### Calculated interlayer binding energy and mean nearest-neighbour distance of sheets that contain tellurium

Below are the interlayer binding energy and mean nearest-neighbour distance of 6 sheets that contain tellurium. All values come from calculations with rev-vdW-DF2 in VASP 6.6.1.

```json
[
  {"crystal": "HfTeSe", "form": "turned 180°, Se over Te", "binding energy of the two layers (J/m²)": 0.21, "mean nearest-neighbour distance (Å)": 2.74},
  {"crystal": "HgPbTe2", "form": "turned 180°, Te over Te", "binding energy of the two layers (J/m²)": 0.15, "mean nearest-neighbour distance (Å)": 2.91},
  {"crystal": "PtTe", "form": "parallel, Te over Te", "binding energy of the two layers (J/m²)": 0.35, "mean nearest-neighbour distance (Å)": 2.62},
  {"crystal": "WTeS", "form": "turned 180°, S over W", "binding energy of the two layers (J/m²)": 0.39, "mean nearest-neighbour distance (Å)": 2.53},
  {"crystal": "Bi2Te2Se", "form": "parallel, Te over Bi", "binding energy of the two layers (J/m²)": 0.29, "mean nearest-neighbour distance (Å)": 3.04},
  {"crystal": "Ga2TeSe", "form": "turned 180°, Se over Te", "binding energy of the two layers (J/m²)": 0.16, "mean nearest-neighbour distance (Å)": 2.52}
]
```

Across this set, the interlayer binding energy does not follow the mean nearest-neighbour distance in any clear way. Of all entries, WTeS shows the highest interlayer binding energy and HgPbTe2 the lowest, with 0.39 J/m² and 0.15 J/m² respectively.